Films with (11-20) faces compared by ionisation energy, band gap and electron affinity

Using LDA in CP2K, we computed the ionisation energy, band gap and electron affinity of 10 films with (11-20) faces. The table summarizes what came out. Keep in mind that the geometries come from an earlier relaxation with PBEsol.

```
crystal            crystal structure   film  ionisation energy (eV)  band gap (eV)  electron affinity (eV)
ZrSiC2(11-20)                   P3m1  6.6 Å                   4.136            0.2                    3.95
AlInAsP(11-20)                   R3m  6.1 Å                   5.451            0.5                    4.98
In2PN(11-20)                    P3m1  7.6 Å                   5.468            0.6                    4.84
NaSbTe2(11-20)                  R-3m  8.7 Å                   4.805            0.8                    4.01
Ga2InSbAs2(11-20)               P3m1  8.4 Å                   4.856            0.8                    4.05
AlIn2Sb2As(11-20)               P3m1  8.9 Å                   4.954            0.9                    4.07
In5SbAs4(11-20)                  R3m  4.4 Å                   5.140            1.4                    3.78
AlAgO2(11-20)                   R-3m  5.8 Å                   5.629            1.5                    4.16
MgCdSeS(11-20)                   R3m  8.3 Å                   6.182            2.0                    4.16
AgHF2(11-20)                    R-3m  3.7 Å                   6.734            2.3                    4.48
```

The table shows a positive tendency between band gap and ionisation energy. A larger band gap mostly comes with a higher ionisation energy. When AlIn2Sb2As(11-20) and In2PN(11-20) are compared, the tendency is reversed: AlIn2Sb2As(11-20) has the larger band gap, 0.9 eV against 0.6 eV, yet its ionisation energy is lower, 4.954 eV against 5.468 eV. Of the crystals listed, AgHF2(11-20) has the largest band gap (2.3 eV) and ZrSiC2(11-20) has the smallest band gap (0.2 eV).